### Computed density of states near the Fermi level and change in volume per atom, point defects in crystals that contain carbon

For 11 point defects in crystals that contain carbon, density of states near the Fermi level and change in volume per atom were calculated with r2SCAN, using VASP. The results are collected below.

| crystal | crystal structure | defect | DOS within 0.4 eV of the Fermi level (states/eV per atom) | change in volume (%) |
|---|---|---|---|---|
| VC | rock salt | B-doped, cell of 32 atoms | 0.53 | 0.523 |
| Zr2SnC | P6_3/mmc | 12.5% Ga | 0.36 | −0.692 |
| Hf2CN | P4/mmm | 12.5% S | 0.21 | 2.880 |
| Hf2TiCN2 | P3m1 | B-doped, cell of 24 atoms | 0.27 | 0.985 |
| Ti3NbC2 | Imm2 | 8.33% Ta | 0.60 | 0.033 |
| Nb2AlC | R-3m | 25% Ga | 0.50 | −0.336 |
| Ti5TaSi2C4 | P3m1 | 25% Ga | 0.30 | 0.997 |
| Ta2W4CN5 | Cm | 20% O | 0.30 | 2.436 |
| Hf4C3N | R-3m | B-doped, cell of 32 atoms | 0.13 | 0.682 |
| Hf2SnC | P6_3/mmc | 25% N | 0.34 | −1.091 |
| Si7C | R3 | As-doped, cell of 32 atoms | 0.17 | 3.493 |

- Density of states near the Fermi level and change in volume per atom mostly change in opposite directions, with higher densities of states near the Fermi level going along with smaller changes in volume per atom.
- Compare B-doped VC and Hf2SnC with 25% N. With 0.53 states/eV per atom, the density of states near the Fermi level of B-doped VC is higher than the 0.34 states/eV per atom of Hf2SnC with 25% N, yet its change in volume per atom, 0.523 %, is larger than −1.091 %.
- The mean change in volume per atom is 1.746 % among the 4 crystals that contain nitrogen and 0.418 % among the others.